### Defect formation energy, maximum shift of a host atom and outward shift of the neighbours, computed for arsenic vacancies

This table contains 9 arsenic vacancies with their defect formation energy, maximum shift of a host atom and outward shift of the neighbours, calculated with PBE in VASP.

```
crystal      crystal structure                                                                 defect  defect formation energy (eV)  max. shift of a host atom (Å)  mean outward shift of neighbours (Å)
Li3As                   P6/mmm                                           As vacancy, cell of 31 atoms                           3.7                            0.1                                   0.0
GaIn2As3                  P3m1                   As vacancy (next to 3 Ga and 1 In), cell of 23 atoms                           2.4                            0.8                                  −0.1
GaInAsP                   P3m1                   As vacancy (next to 3 Ga and 1 In), cell of 31 atoms                           2.7                            0.6                                  −0.1
GaIn3As4                 P-43m                                           As vacancy, cell of 31 atoms                           2.4                            0.5                                  −0.2
Al3GaSb3As                 R3m                                           As vacancy, cell of 31 atoms                           3.3                            0.9                                  −0.2
AlIn2As2P                   Cm                   As vacancy (next to 1 Al and 3 In), cell of 35 atoms                           2.6                            0.5                                  −0.2
AlAs                     I-4m2  As vacancy, +1.5% biaxial strain in the (001) plane, cell of 31 atoms                           4.2                            0.2                                  −0.2
In5As3P2                   R3m                             As vacancy (site 2 of 3), cell of 29 atoms                           2.3                            0.4                                  −0.2
AlGa4Sb3As2                R3m                            As vacancy (next to 4 Ga), cell of 29 atoms                           2.6                            1.0                                  −0.2
```

No clear dependence of defect formation energy on maximum shift of a host atom is apparent in these data. For the 5 entries that contain indium, the mean defect formation energy is 2.5 eV. It is 3.5 eV for all other entries. Of all entries, the As vacancy in AlAs has the highest defect formation energy, at 4.2 eV, and the As vacancy in In5As3P2 the lowest, at 2.3 eV. Neutral defects only. Atoms added or removed are exchanged with the pure elements.